# Crystals that contain germanium and their mean nearest-neighbour distance and minimum direct gap

Calculations with PBE in VASP provided the mean nearest-neighbour distance and minimum direct gap for the 12 crystals that contain germanium in the following table.

| crystal | structure | mean nearest-neighbour distance (Å) | minimum direct gap (eV) |
|---|---|---|---|
| Sc2GeS4 | I-4m2 | 2.56 | 1.0 |
| Si3Ge4Sn | I-42m | 2.46 | 0.5 |
| Mg2TiGeS6 | R3 | 2.42 | 0.4 |
| YTaGe2O6 | Fm-3m | 2.19 | 1.3 |
| CsRbGeF6 | P3m1 | 2.12 | 5.8 |
| Cd2WGeO6 | R3 | 2.03 | 1.5 |
| Zn5GeO6 | P3m1 | 2.01 | 0.8 |
| GeSnN2 | Ima2 | 1.97 | 1.5 |
| ZrHfGe2O8 | Cmm2 | 1.95 | 2.3 |
| HfIn2GeO7 | Cm | 1.90 | 2.4 |
| SiGeN2O | Cc | 1.71 | 3.7 |
| Si4GeSnO12 | C2 | 1.66 | 3.7 |

There is a tendency for the minimum direct gap to be smaller where the mean nearest-neighbour distance is larger. Compared with ZrHfGe2O8, CsRbGeF6 has the larger mean nearest-neighbour distance (2.12 Å against 1.95 Å), but its minimum direct gap, 5.8 eV, is larger than the 2.3 eV of ZrHfGe2O8. In the data for Sc2GeS4 and Mg2TiGeS6, too, the tendency does not hold. The mean nearest-neighbour distance is larger for Sc2GeS4 (2.56 Å) than for Mg2TiGeS6 (2.42 Å), yet the minimum direct gap of Sc2GeS4 is larger, with 1.0 eV against 0.4 eV. Of all entries, Sc2GeS4 has the largest mean nearest-neighbour distance (2.56 Å) and Si4GeSnO12 the smallest (1.66 Å).